Computed mean nearest-neighbour distance, band gap and density of selected crystals that contain mercury

For 12 crystals that contain mercury, the mean nearest-neighbour distance, band gap and density were calculated with r2SCAN+D4, using VASP, and are summarised in the table. Unlike the other values, the mean atomic mass was not calculated but taken from the formula.

| crystal | mean atomic mass (u) | mean nearest-neighbour distance (Å) | band gap (eV) | density (g/cm³) |
|---|---|---|---|---|
| MgHgTe2 (P-4m2) | 120.02 | 2.80 | 1.024 | 5.833 |
| MgHgCl4 (P-4m2) | 61.12 | 2.44 | 2.838 | 3.785 |
| HgSe (zinc blende) | 139.78 | 2.67 | 0.000 | 7.913 |
| HgI (I4/mmm) | 163.75 | 2.70 | 1.811 | 7.494 |
| HgO (Pnma) | 108.29 | 2.06 | 1.392 | 11.011 |
| CdHg4Se5 (I-4m2) | 130.96 | 2.66 | 0.000 | 7.449 |
| HgS (zinc blende) | 116.33 | 2.56 | 0.000 | 7.469 |
| HgSCl (P2_1/m) | 89.37 | 2.36 | 0.000 | 5.941 |
| Hg4Te3Se (P3m1) | 158.02 | 2.77 | 0.000 | 7.788 |
| HgCl (I4/mmm) | 118.02 | 2.46 | 2.720 | 7.120 |
| HgBr (I4/mmm) | 140.25 | 2.59 | 2.238 | 7.579 |
| Cd2HgS3 (P3m1) | 86.93 | 2.54 | 0.766 | 5.678 |

The mean nearest-neighbour distance and the mean atomic mass tend to rise together, with a larger mean nearest-neighbour distance usually accompanied by a higher mean atomic mass. An exception is seen for MgHgTe2 and HgBr: MgHgTe2 has the larger mean nearest-neighbour distance of the two (2.80 Å against 2.59 Å), yet its mean atomic mass is lower (120.02 u against 140.25 u).